Table of formation energy, lattice parameter a and band gap for crystals of space group R3 that contain oxygen

Recorded below are the formation energy, lattice parameter a and band gap of 8 crystals of space group R3 that contain oxygen. Every value was calculated with rev-vdW-DF2 using VASP 6.6.1.

```
crystal	formation energy (eV/atom)	a (Å)	band gap (eV)
CrSiSnO6	-2.05	5.0132	0.00
GeSn3O6	-1.59	5.3459	2.58
MoSiSnO6	-2.02	5.0720	0.00
WSiSnO6	-2.08	5.4435	1.32
MgHf2GeO6	-2.98	5.4420	2.99
MgSi2GeO6	-2.47	4.7325	2.96
MgGeSn2O6	-1.85	5.4348	1.89
Ge3SnO6	-1.56	5.1103	2.94
```

Ordering the crystals by band gap does not bring the lattice parameter a into any recognisable order. The 4 crystals that contain silicon have a mean lattice parameter a of 5.0653 Å, the remainder one of 5.3332 Å. No crystal in the table exceeds WSiSnO6 in lattice parameter a (5.4435 Å), and none falls below MgSi2GeO6 (4.7325 Å).